## Results for crystals that contain nitrogen: minimum optical phonon frequency, Poisson's ratio and longitudinal speed of sound

Below are minimum optical phonon frequency, Poisson's ratio and longitudinal speed of sound for 17 crystals that contain nitrogen. These are calculated values, obtained with MACE-MPA-0 in MACE 0.3.16.

| crystal | structure | min. optical phonon at Γ (cm⁻¹) | Poisson's ratio | longitudinal speed of sound (km/s) |
|---|---|---|---|---|
| HfRuN | P3m1 | 62.84 | 0.3497 | 4.1 |
| AlHgNO | Pmma | 45.06 | 0.3415 | 4.4 |
| TiMoN | I4_1md | 125.76 | 0.3252 | 7.1 |
| TaW2CN2 | Amm2 | 107.46 | 0.3182 | 6.2 |
| Al2PN | R3m | 157.73 | 0.2975 | 8.2 |
| ZnFe3N | Pm-3m | 109.69 | 0.2926 | 6.0 |
| Hf2Ti2VN5 | I4/mmm | 91.05 | 0.2917 | 6.7 |
| HfSiCN | P4/mmm | -376.80 | 0.2862 | 6.5 |
| InBPN | P3m1 | 96.37 | 0.2834 | 5.1 |
| ZrHfVN3 | Imm2 | 107.27 | 0.2810 | 6.7 |
| Ta5V3N8 | Amm2 | 79.38 | 0.2701 | 6.5 |
| Zr2VCN2 | Imm2 | 94.11 | 0.2649 | 7.7 |
| SrGe6N8 | Imm2 | 42.70 | 0.2584 | 5.4 |
| Zr5CN4 | I4/m | 144.18 | 0.2453 | 7.9 |
| YScInN3 | Imm2 | 118.47 | 0.2444 | 7.1 |
| Ge2PNO | Cc | 88.18 | 0.2432 | 4.8 |
| Ge2N2O | Cmc2_1 | 125.22 | 0.2427 | 5.8 |

For HfRuN the Poisson's ratio is 0.3497, the highest value here. For Ge2N2O it is 0.2427, the lowest value. We find no clear trend of the Poisson's ratio with the longitudinal speed of sound in this set. The mean Poisson's ratio is 0.2481 for crystals that contain germanium, of which there are 3. For the rest it is 0.2923. Imaginary phonon frequencies are given as negative numbers in this table. Where one appears, the structure is not stable in this form. Some of these crystals exist only on paper. Calculations like these cannot show whether all of them can be made.